### Crystals that contain tantalum: basal-plane phonon-limited resistivity at 300 K and minimum optical phonon frequency

Below are the basal-plane phonon-limited resistivity at 300 K and minimum optical phonon frequency of 12 crystals that contain tantalum. The values come from PBEsol calculations done in the unnamed plane-wave code, not from measurement.

| crystal | basal-plane phonon-limited resistivity at 300 K (μΩ cm) | min. optical phonon at Γ (cm⁻¹) |
|---|---|---|
| TaNbMo2 (P4/mmm) | 4.40 | 121.2 |
| TaV2CN2 (P3m1) | 15.92 | 161.9 |
| Ta3Cu2 (I4/mmm) | 17.05 | 98.5 |
| Ta2NbC3 (P-3m1) | 17.43 | 110.1 |
| TaWMoP3 (P3m1) | 21.05 | 127.5 |
| HfTaN2 (P-6m2) | 30.82 | 116.6 |
| TiTaCN (P3m1) | 31.00 | 207.4 |
| TiTa3Ru2 (P4/mmm) | 32.02 | 87.0 |
| ZrTaGe2 (R-3m) | 46.00 | 128.8 |
| TaAl5CuW (P4/mmm) | 61.44 | 43.8 |
| Zr2HfTaN4 (P-6m2) | 72.69 | 88.5 |
| TaMoN2 (P-6) | 101.36 | 139.7 |

Sorting by the minimum optical phonon frequency does not put the basal-plane phonon-limited resistivity at 300 K in any recognisable order here. TaMoN2 has the highest basal-plane phonon-limited resistivity at 300 K in the table, 101.36 μΩ cm, and TaNbMo2 the lowest, 4.40 μΩ cm. Keep in mind that a calculation like this cannot tell whether each of these crystals can be made, and some are known only on paper.